## Calculated band gap and volume per atom for crystals that contain fluorine

The table below lists the band gap and volume per atom of 18 crystals that contain fluorine, calculated with r2SCAN in the unnamed code. Keep in mind that the mean atomic mass comes straight from the formula, not from the calculations.

| crystal | structure | band gap (eV) | mean atomic mass (u) | volume per atom (Å³) |
|---|---|---|---|---|
| Cs2BrF | R-3m | 4.97 | 91.18 | 36.28 |
| Cd3Br2Cl2F2 | Fmmm | 2.95 | 67.33 | 28.56 |
| BaAlGeF | P4/nmm | 0.00 | 63.98 | 22.10 |
| BaMnF6 | Fm-3m | 3.61 | 38.28 | 21.12 |
| CsLiCdF4 | P4/mmm | 3.77 | 46.89 | 19.68 |
| CaClF | P6_3/mmc | 6.23 | 31.51 | 18.06 |
| Na2ClF | P4/mmm | 6.13 | 25.11 | 17.85 |
| LaOF | P4/nmm | 4.74 | 57.97 | 15.92 |
| Na3ClF2 | Immm | 5.56 | 23.74 | 15.59 |
| BaReF6 | R-3m | 2.61 | 54.69 | 14.91 |
| K2GeF6 | P-3m1 | 7.27 | 29.42 | 13.97 |
| ZrF2 | I4/mmm | 0.00 | 43.07 | 12.69 |
| MgFeF4 | Cmmm | 1.02 | 26.02 | 11.50 |
| Mg3ZnF8 | Immm | 6.40 | 24.19 | 11.02 |
| MgF2 | rutile | 8.07 | 20.77 | 10.85 |
| Li2NbF6 | P-31m | 0.00 | 24.53 | 10.69 |
| ZnF2 | fluorite | 4.30 | 34.46 | 10.33 |
| MgF2 | fluorite | 7.34 | 20.77 | 9.94 |

In general, where the volume per atom is larger, the mean atomic mass is higher too, with some exceptions. Na3ClF2 does not fit this tendency. Its volume per atom is larger than that of ZnF2 (15.59 Å³ against 10.33 Å³), yet its mean atomic mass is lower (23.74 u against 34.46 u). The largest volume per atom belongs to Cs2BrF, and the smallest to MgF2 (fluorite). Splitting the table helps here: 4 crystals contain magnesium, with a mean volume per atom of 10.83 Å³, against 18.41 Å³ for the others.